Each row of the table is one of 10 sheets that contain oxygen, and the columns give the minimum direct gap and ionisation energy. All values come from calculations with PBEsol, run in GPAW 26.7.0.

<table>
<tr><th>crystal</th><th>minimum direct gap (eV)</th><th>ionisation energy (eV)</th></tr>
<tr><td>CdMoSeO6</td><td>3.48</td><td>8.42</td></tr>
<tr><td>BiClO</td><td>3.44</td><td>7.31</td></tr>
<tr><td>CdMoTeO6</td><td>3.30</td><td>7.99</td></tr>
<tr><td>CdMoSO6</td><td>3.22</td><td>8.75</td></tr>
<tr><td>As2BrClO2</td><td>2.81</td><td>7.02</td></tr>
<tr><td>ZnTeO4</td><td>2.41</td><td>8.12</td></tr>
<tr><td>PtO2</td><td>2.20</td><td>6.89</td></tr>
<tr><td>TiGeO3</td><td>2.00</td><td>5.69</td></tr>
<tr><td>W3MoO8</td><td>1.86</td><td>6.42</td></tr>
<tr><td>MoO2</td><td>1.81</td><td>6.66</td></tr>
</table>

CdMoSO6 has the highest ionisation energy in this set, 8.75 eV, while TiGeO3 has the lowest, 5.69 eV. Looking at the minimum direct gap and the ionisation energy side by side, the two tend to rise together. BiClO and CdMoSO6 go against this tendency. The minimum direct gap of BiClO (3.44 eV) is larger than that of CdMoSO6 (3.22 eV), yet its ionisation energy (7.31 eV) is lower than the ionisation energy of CdMoSO6 (8.75 eV). If the table is split into the 3 crystals that contain cadmium and the rest, the mean ionisation energy is 8.39 eV for the first group and 6.87 eV for the second.